The following table gathers the effective hole mass, band gap and density of 6 crystals that contain strontium. All values come from calculations with vdW-DF-C09, carried out in SIESTA.

| crystal | structure | hole mass (mₑ) | band gap (eV) | density (g/cm³) |
|---|---|---|---|---|
| SrCaTiSnO6 | Pmmm | 1.1 | 2.9 | 5.159 |
| Sr4Ca4Ge3Sn | Pm | 0.4 | 0.4 | 3.818 |
| Sr2PbO4 | I4/mmm | 1.5 | 1.1 | 6.429 |
| SrZrSnPbO6 | P4/mmm | 1.5 | 1.6 | 7.109 |
| SrZn2P2 | P-3m1 | 0.2 | 0.9 | 4.606 |
| Ba2SrTi3O9 | Cm | 1.1 | 2.0 | 5.774 |

The density ranges from 3.818 g/cm³ for Sr4Ca4Ge3Sn up to 7.109 g/cm³ for SrZrSnPbO6. On the whole, crystals with a larger effective hole mass also tend to have a higher density, although the trend is not without exceptions. Looking closely, Sr4Ca4Ge3Sn and SrZn2P2 do not fit the pattern. The effective hole mass is 0.4 mₑ for Sr4Ca4Ge3Sn and 0.2 mₑ for SrZn2P2, while the density is 3.818 g/cm³ for Sr4Ca4Ge3Sn and 4.606 g/cm³ for SrZn2P2, so the density of Sr4Ca4Ge3Sn is lower.